## Manganese-doped crystals that contain silicon: distance to the site's neighbours, substitution energy and gap between filled and empty levels

Values for distance to the site's neighbours, substitution energy and gap between filled and empty levels of 7 manganese-doped crystals that contain silicon come from PBEsol calculations run in the unnamed code.

| crystal | crystal structure | defect | mean distance to neighbours (Å) | substitution energy (eV) | gap between filled and empty levels (eV) |
|---|---|---|---|---|---|
| MgSiN2 | Pna2_1 | Mn-doped, cell of 32 atoms | 2.09 | 2.24 | 1.970 |
| CdSiP2 | I-42d | Mn-doped, cell of 40 atoms | 2.41 | 0.55 | 0.805 |
| In2Si2O7 | C2/m | Mn-doped, cell of 33 atoms | 2.04 | 0.68 | 0.746 |
| Si2N2O | Cmc2_1 | Mn-doped, cell of 40 atoms | 1.82 | 4.49 | 0.376 |
| WSi2 | P6_222 | Mn-doped, cell of 27 atoms | 2.56 | 0.38 | 0.000 |
| SiGe4 | I-4m2 | Mn-doped, cell of 30 atoms | 2.41 | 1.96 | 0.000 |
| SiC | zinc blende | Mn-doped, cell of 32 atoms | 1.93 | 3.17 | 0.000 |

Where the substitution energy is higher, the distance to the site's neighbours is mostly smaller. Mn-doped MgSiN2 breaks the pattern relative to Mn-doped In2Si2O7, with a higher substitution energy (2.24 eV vs 0.68 eV) but a larger distance to the site's neighbours (2.09 Å vs 2.04 Å). At 4.49 eV, the substitution energy of Mn-doped Si2N2O is the highest here. The substitution energy of Mn-doped WSi2, 0.38 eV, is the lowest. These are neutral defects. Atoms added or removed are taken from or put into the pure elements.